## Calculated ionisation energy, electron affinity and band gap for films with (110) faces

This table reports the ionisation energy, electron affinity and band gap of 7 films with (110) faces, calculated with revPBE using SIESTA. All crystal structures were relaxed beforehand with PBEsol.

```json
[
  {"crystal": "CdGeP2(110)", "crystal structure": "I-42d", "film": "8.1 Å", "ionisation energy (eV)": 5.115, "electron affinity (eV)": 4.21, "band gap (eV)": 0.901},
  {"crystal": "InAs(110)", "crystal structure": "zinc blende", "film": "12.9 Å", "ionisation energy (eV)": 4.714, "electron affinity (eV)": 3.92, "band gap (eV)": 0.792},
  {"crystal": "InSb(110)", "crystal structure": "zinc blende", "film": "11.5 Å", "ionisation energy (eV)": 4.321, "electron affinity (eV)": 3.57, "band gap (eV)": 0.751},
  {"crystal": "GaP(110)", "crystal structure": "zinc blende", "film": "3.8 Å", "ionisation energy (eV)": 5.416, "electron affinity (eV)": 3.49, "band gap (eV)": 1.923},
  {"crystal": "HfSiO4(110)", "crystal structure": "I4_1/amd", "film": "11.6 Å", "ionisation energy (eV)": 7.644, "electron affinity (eV)": 2.94, "band gap (eV)": 4.706},
  {"crystal": "ScN(110)", "crystal structure": "–", "film": "10 Å, Sc at the surface", "ionisation energy (eV)": 2.808, "electron affinity (eV)": 2.38, "band gap (eV)": 0.433},
  {"crystal": "Lu2Si2O7(110)", "crystal structure": "C2/m", "film": "5.3 Å", "ionisation energy (eV)": 6.102, "electron affinity (eV)": 2.31, "band gap (eV)": 3.792}
]
```

If the table is arranged by ionisation energy, the band gap follows the same order throughout. The smallest band gap is found for ScN(110) (0.433 eV), the largest band gap for HfSiO4(110) (4.706 eV).